For 11 crystals of two elements, the table gives density and density of states near the Fermi level as calculated with PBEsol in GPAW.

| crystal | structure | density (g/cm³) | DOS within 0.2 eV of the Fermi level (states/eV per atom) |
|---|---|---|---|
| RuW | R-3m | 16.213 | 0.93 |
| AgAu | R-3m | 14.948 | 0.27 |
| SrPb3 | Cu3Au type | 9.786 | 0.34 |
| RhTe2 | CdI2 type | 8.530 | 0.53 |
| LaCd4 | I4/mmm | 7.989 | 0.74 |
| NiSe | R3m | 7.458 | 0.52 |
| La8Te | P-62m | 6.759 | 1.49 |
| MgZr3 | Cu3Au type | 5.757 | 1.04 |
| TiSi2 | Cmcm | 4.122 | 0.26 |
| GaSi | zinc blende | 3.634 | 0.59 |
| CaLi5 | P6/mmm | 0.850 | 0.60 |

Across this table, density and density of states near the Fermi level are not clearly related. RuW has the highest density, 16.213 g/cm³, and CaLi5 the lowest, 0.850 g/cm³.